The table lists the distance to the site's neighbours and substitution energy of 12 point defects in crystals that contain titanium, calculated with PBE+D3(BJ) in VASP 6.6.1.

| crystal | crystal structure | defect | mean distance to neighbours (Å) | substitution energy (eV) |
|---|---|---|---|---|
| TiSn2S6 | P-3m1 | V-doped, cell of 36 atoms | 2.4224 | 1.8 |
| TiSeS | P3m1 | Cl-doped, cell of 27 atoms | 2.5331 | -0.9 |
| TiSe2 | CdI2 type | Sc-doped, −3.6% biaxial strain in the (0001) plane, cell of 27 atoms | 2.5902 | -0.2 |
| Ti2CO2 | I-4m2 | As-doped, cell of 25 atoms | 2.5916 | -1.2 |
| TiSnSeS3 | P3m1 | As-doped, cell of 24 atoms | 2.5938 | 1.6 |
| Hf2TiSe3S3 | P3m1 | As-doped, cell of 36 atoms | 2.6005 | 1.5 |
| TiSnTe2S2 | P3m1 | Bi-doped, cell of 24 atoms | 2.6773 | 0.4 |
| TiNbSn2S8 | P3m1 | Bi-doped, cell of 36 atoms | 2.6787 | 1.6 |
| HfTiSe4 | P-3m1 | Br-doped, cell of 24 atoms | 2.6845 | -0.5 |
| TiTe2 | CdI2 type | I-doped, cell of 27 atoms | 2.7969 | -0.4 |
| ZrTiTe4 | P2/m | Hf-doped, cell of 24 atoms | 2.8561 | -0.4 |
| HfTiTe4 | P-3m1 | Bi-doped, cell of 24 atoms | 3.0190 | 3.1 |

For these crystals, knowing the distance to the site's neighbours says little about the substitution energy. The 4 crystals that contain tin have a mean substitution energy of 1.4 eV, while the others have one of 0.1 eV.

Only neutral defects are considered, and each energy assumes that atoms are exchanged with the pure elements.